Surface energy and work function in films that contain tantalum, computed values

The table lists 11 films that contain tantalum. For each one it gives the surface energy and work function. All values were calculated with PBE in Quantum ESPRESSO 7.5.

```
crystal          crystal structure    film  surface energy (J/m²)  work function (eV)
Ta3Si4Ge2(001)                  C2  13.3 Å                  1.976               4.295
TaNbP2(010)                   Imm2  10.0 Å                  2.670               4.688
TaV(100)                      Cmmm   9.7 Å                  2.380               3.732
Ta2Si(101)                  I4/mcm   7.9 Å                  2.576               4.043
TaNb2C3(001)                I4/mmm  13.4 Å                  1.455               3.550
TaNbC2(100)                   C2/m  15.7 Å                  1.522               3.621
TaCo3(111)              Cu3Au type   4.2 Å                  2.657               4.751
ScTaRu2Si2(100)             Pmn2_1   4.0 Å                  2.114               3.953
TiTaSi2(100)                  Cmmm   3.6 Å                  2.024               3.621
TaW(010)                      Cmmm  11.6 Å                  2.721               4.776
TiTaRu2(110)               Heusler   4.4 Å                  2.150               4.302
```

The surface energy is highest for TaW(010) (2.721 J/m²) and lowest for TaNb2C3(001) (1.455 J/m²). Compare the surface energy and work function columns. Mostly, where the surface energy is higher, the work function is larger too.

Take TaV(100) and Ta3Si4Ge2(001). The surface energy of TaV(100) is higher (2.380 J/m² vs. 1.976 J/m²), but its work function is smaller (3.732 eV vs. 4.295 eV). This goes against the trend. 3 crystals in the table contain niobium. Their mean surface energy is 1.882 J/m². For the others, the mean is 2.325 J/m².